**Formation energy and mean nearest-neighbour distance across a set of crystals of space group R-3m that contain nitrogen**

For 12 crystals of space group R-3m that contain nitrogen we list here the formation energy and mean nearest-neighbour distance, which were obtained from calculations with PBEsol, carried out in VASP 6.6.1. Of the quantities in the table, only the mean atomic mass is not a calculated result, being given by the formula of each crystal.

<table>
<tr><th>crystal</th><th>formation energy (eV/atom)</th><th>mean nearest-neighbour distance (Å)</th><th>mean atomic mass (u)</th></tr>
<tr><td>Zr4HfN5</td><td>-1.98</td><td>2.2606</td><td>61</td></tr>
<tr><td>CaZrN2</td><td>-1.69</td><td>2.3018</td><td>40</td></tr>
<tr><td>Zr2Ti2CN3</td><td>-1.68</td><td>2.1957</td><td>42</td></tr>
<tr><td>Ti3N2</td><td>-1.67</td><td>2.0686</td><td>34</td></tr>
<tr><td>Lu3N2</td><td>-1.52</td><td>2.3098</td><td>111</td></tr>
<tr><td>ZrNb3N4</td><td>-1.40</td><td>2.2000</td><td>53</td></tr>
<tr><td>Hf3W2N5</td><td>-1.20</td><td>2.2008</td><td>97</td></tr>
<tr><td>BaCN2</td><td>-0.87</td><td>1.6242</td><td>44</td></tr>
<tr><td>Al2AsCNO</td><td>-0.66</td><td>1.9677</td><td>28</td></tr>
<tr><td>AlGa4N5</td><td>-0.42</td><td>2.0875</td><td>38</td></tr>
<tr><td>In2PN</td><td>0.21</td><td>2.4811</td><td>69</td></tr>
<tr><td>InAuN2</td><td>0.91</td><td>2.3106</td><td>85</td></tr>
</table>

The mean nearest-neighbour distance and the mean atomic mass tend to go together: where the mean nearest-neighbour distance is larger, the mean atomic mass is mostly higher as well. Compare CaZrN2 and ZrNb3N4. Although the mean nearest-neighbour distance of CaZrN2 is larger (2.3018 Å against 2.2000 Å), its mean atomic mass (40 u) is lower than the 53 u of ZrNb3N4. The tendency is broken as well by AlGa4N5 and BaCN2. Of the two, AlGa4N5 has the larger mean nearest-neighbour distance (2.0875 Å against 1.6242 Å), whereas its mean atomic mass is lower: 38 u for AlGa4N5 and 44 u for BaCN2. With respect to mean nearest-neighbour distance, Zr2Ti2CN3 and Hf3W2N5 are almost alike, at 2.1957 Å and 2.2008 Å, yet the mean atomic mass is 42 u for the one and 97 u for the other. Among these crystals the mean nearest-neighbour distance is largest for In2PN, at 2.4811 Å, and smallest for BaCN2, at 1.6242 Å.